# Calculated values of minimum direct gap and volume per atom for crystals that contain silicon

For 8 crystals that contain silicon, the minimum direct gap and volume per atom were calculated with PBEsol using Quantum ESPRESSO, and the results are given in the table.

| crystal | structure | minimum direct gap (eV) | volume per atom (Å³) |
|---|---|---|---|
| SiPbS3 | R3c | 1.381 | 26.711 |
| MgSiP2O8 | Amm2 | 3.572 | 10.267 |
| ZrHfSi2O8 | Amm2 | 3.126 | 11.230 |
| ZrSiO4 | I-4m2 | 3.494 | 11.389 |
| Si9Ge | I-4m2 | 0.406 | 20.260 |
| Na2MoSiO6 | R-3 | 1.546 | 9.904 |
| In4SiO8 | C2/m | 1.471 | 12.859 |
| SiGe | Pmna | 0.465 | 21.295 |

- In most cases, the volume per atom is smaller where the minimum direct gap is larger.
- An exception to this tendency is provided by SiPbS3 and Si9Ge: SiPbS3 has the larger minimum direct gap of the two (1.381 eV against 0.406 eV), yet its volume per atom (26.711 Å³) is larger than that of Si9Ge (20.260 Å³).
- For the remaining crystals the mean volume per atom is 22.755 Å³, whereas for the 5 crystals that contain oxygen it is 11.130 Å³.

Whether all of these crystals can be made is not shown by calculations of this kind, and several exist only on paper.